**Point defects in crystals that contain nitrogen compared by maximum atomic spin moment and maximum gap near the Fermi level**

The table below lists 15 point defects in crystals that contain nitrogen with their maximum atomic spin moment and maximum gap near the Fermi level, all of them calculated with LDA in Quantum ESPRESSO 7.5. All crystal structures had been relaxed with PBEsol before these calculations were run.

```
crystal     crystal structure                                                                    defect  max. spin moment of an atom (μB)  max. gap near the Fermi level (eV)
Si3Ge3N8                   C2                                Ge vacancy (site 2 of 2), cell of 27 atoms                              0.44                                2.27
Si5GeN8                   I-4                                Si vacancy (site 2 of 2), cell of 27 atoms                              0.40                                2.63
Hf3Si3N8                   R3                                                In-doped, cell of 28 atoms                              0.33                                1.73
ScInN2                  P-3m1                                Sc vacancy (site 1 of 2), cell of 35 atoms                              0.17                                1.11
Sc3Al2N5                 R-3m                                Sc vacancy (site 1 of 2), cell of 39 atoms                              0.15                                0.70
BN                     Cmc2_1      N vacancy, +1% biaxial strain in the (11-20) plane, cell of 31 atoms                              0.17                                3.52
ScIn3N4                  P3m1                                                 C-doped, cell of 32 atoms                              0.43                                0.44
Si4SeN4O                   Cm                                          N interstitial, cell of 31 atoms                              0.51                                2.03
Na3NO3                   I4cm                                                                   8.33% F                              0.28                                0.52
Sr2BBrN2                 R-3m                                              Sr vacancy, cell of 23 atoms                              0.20                                2.29
CsCSN                    Pnma                                                Ga-doped, cell of 32 atoms                              0.54                                2.40
Si3N4                  P6_3/m                                                 C-doped, cell of 42 atoms                              0.36                                2.89
AlBN2                    P3m1  H interstitial, −1% biaxial strain in the (0001) plane, cell of 37 atoms                              0.13                                2.12
La3Al3N2O6                 Cm                                Al vacancy (4-fold site), cell of 27 atoms                              0.78                                2.02
Al2B3N5                   R3m                                 B vacancy (site 3 of 3), cell of 39 atoms                              0.20                                1.80
```

Of all the crystals here, the maximum gap near the Fermi level is largest for the N vacancy in BN (3.52 eV) and smallest for C-doped ScIn3N4 (0.44 eV). Sorting by maximum atomic spin moment leaves the maximum gaps near the Fermi level scattered, so for this set there is no clear link between them.